### Data for films that contain calcium: ionisation energy, surface energy and band gap

The 8 films that contain calcium below are listed with their ionisation energy, surface energy and band gap, computed by PBE in CP2K.

| crystal | crystal structure | film | ionisation energy (eV) | surface energy (J/m²) | band gap (eV) |
|---|---|---|---|---|---|
| CaSeO3(110) | Pnma | 5.2 Å | 6.485 | 0.341 | 4.48 |
| CaF2(111) | fluorite | 9.4 Å | 7.985 | 0.409 | 6.68 |
| CaHfTeO2(100) | I4mm | 3.8 Å | 4.403 | 0.553 | 1.68 |
| SrCaTeS(11-20) | R3m | 8.8 Å | 4.341 | 0.615 | 1.99 |
| CaZrSb2(11-20) | R-3m | 4.2 Å | 4.631 | 0.649 | 0.87 |
| Ca3Se2S(11-20) | P-6m2 | 8.2 Å | 4.805 | 0.722 | 2.31 |
| CaZrCu2Sn2(11-20) | R3m | 4.5 Å | 3.677 | 1.096 | 0.24 |
| CaO(110) | rock salt | 13.7 Å | 3.632 | 1.530 | 2.34 |

The table shows a broad inverse relation between surface energy and ionisation energy: a higher surface energy usually accompanies a lower ionisation energy. An exception is Ca3Se2S(11-20): its surface energy is higher than that of CaHfTeO2(100) (0.722 J/m² against 0.553 J/m²), yet its ionisation energy is higher (4.805 eV against 4.403 eV). CaO(110) has the highest surface energy in the table, 1.530 J/m². The lowest is that of CaSeO3(110), 0.341 J/m².